Electron affinity, ionisation energy and minimum direct gap of films that contain silicon

The table below contains 7 films that contain silicon. For each of them it gives the electron affinity, ionisation energy and minimum direct gap, which were calculated with HSE06 using VASP. Before these calculations, all structures were relaxed with a different method, LDA.

```
crystal           crystal structure              film  electron affinity (eV)  ionisation energy (eV)  minimum direct gap (eV)
SiO2(001)                  P4_12_12             5.2 Å                   3.944                    8.99                     5.09
SiSe2O6(010)                 P2_1/c             6.5 Å                   4.065                    7.86                     3.80
Si2Ge2SnC(11-20)               P3m1             3.8 Å                   4.082                    5.28                     1.37
Si3Ge(100)                     C2/m  18.9 Å, H-capped                   3.612                    4.99                     1.48
SiGe2(100)                   Pmn2_1   7.8 Å, H-capped                   3.029                    4.95                     1.92
SiSn(100)                      Pmma  12.4 Å, H-capped                   3.385                    4.78                     1.49
Y2Ni2SiTe(11-20)                R3m             8.6 Å                   2.800                    3.21                     0.54
```

Of all crystals in the table, SiO2(001) has the largest minimum direct gap (5.09 eV) and Y2Ni2SiTe(11-20) the smallest (0.54 eV). There is a tendency, with some exceptions, for the minimum direct gap to be larger in crystals where the ionisation energy is higher. Compare Si2Ge2SnC(11-20) with SiGe2(100). Although Si2Ge2SnC(11-20) has the higher ionisation energy (5.28 eV, against 4.95 eV for SiGe2(100)), its minimum direct gap of 1.37 eV is smaller than the 1.92 eV of SiGe2(100).